# Computed values of net spin moments per atom for crystals of space group Fd-3m

This table records the net spin moments per atom calculated for 7 crystals of space group Fd-3m. VASP was used with PBE+rVV10L throughout. The calculations used structures previously relaxed with PBE. The mean atomic mass was taken from the formula and was not calculated.

```
crystal,mean atomic mass (u),net moment per atom (μB)
MnO2,28.98,1.00
MnS2,39.69,0.98
Fe,55.84,2.34
Ni,58.69,0.51
Co,58.93,1.73
MnSe2,70.96,0.97
MnTe2,103.38,0.99
```

The largest net spin moment per atom in the table, 2.34 μB, was found for Fe. The smallest, 0.51 μB, was found for Ni. In this set of crystals, the mean atomic mass gave no clear indication of the net spin moment per atom. The net spin moment per atom showed no steady trend down the group in the series MnO2 1.00 μB, MnS2 0.98 μB, MnSe2 0.97 μB, MnTe2 0.99 μB.